## A table of computed minimum optical phonon frequency, volume per atom and density for crystals of space group R3m that contain selenium

This table gives computed minimum optical phonon frequency, volume per atom and density for 8 crystals of space group R3m that contain selenium. The calculations used rVV10 as implemented in the unnamed code. We list the mean atomic mass for reference. It derives from the formula, not from the calculations.

```
crystal   min. optical phonon at Γ (cm⁻¹)  volume per atom (Å³)  mean atomic mass (u)  density (g/cm³)
Sc2GeSe4                               30                  25.1                  68.3            4.520
GaSe                                   54                  25.6                  74.3            4.817
ZrSe2                                  70                  25.9                  83.1            5.316
Sc2TeSe2                               56                  26.3                  75.1            4.735
GaInSe2                                45                  28.0                  85.6            5.075
Al2TeSe                                56                  28.8                  65.1            3.759
InSe                                   38                  30.6                  96.9            5.250
In2TeSe                                34                  33.7                 109.1            5.368
```

The density reaches its maximum of 5.368 g/cm³ for In2TeSe. Its minimum, 3.759 g/cm³, belongs to Al2TeSe. Crystals with a higher density tend to have a higher mean atomic mass. The trend is not strict. GaSe and Sc2TeSe2 run against this trend. GaSe has the higher density (4.817 g/cm³ against 4.735 g/cm³). Yet its mean atomic mass is lower (74.3 u against 75.1 u). We obtain density as mean atomic mass over volume per atom. A factor of 1.6605 converts u/Å³ to g/cm³. ZrSe2 and In2TeSe have nearly the same density, at 5.316 g/cm³ and 5.368 g/cm³. Their mean atomic masses differ clearly, at 83.1 u and 109.1 u. Averaged over the 3 crystals that contain indium, the density is 5.231 g/cm³. The other crystals give a mean of 4.629 g/cm³.